The table below lists the calculated band gap and volume per atom of 9 crystals that contain radium, obtained with PBE in VASP.

| crystal | structure | band gap (eV) | volume per atom (Å³) |
|---|---|---|---|
| RaH2 | fluorite | 1.6 | 23.4 |
| RaTe | Cmcm | 1.7 | 44.4 |
| RaS | CsCl type | 1.9 | 30.7 |
| RaSe | zinc blende | 2.0 | 53.3 |
| RaTe | NiAs type | 2.0 | 48.4 |
| RaTe | Cm | 2.1 | 65.0 |
| RaCl2 | CdI2 type | 5.0 | 51.9 |
| RaF2 | CdI2 type | 5.1 | 30.7 |
| RaF2 | fluorite | 5.9 | 22.3 |

We find no consistent pattern linking the volume per atom to the band gap in this table. The 3 crystals that contain tellurium have a mean volume per atom of 52.6 Å³, compared with 35.4 Å³ for the rest.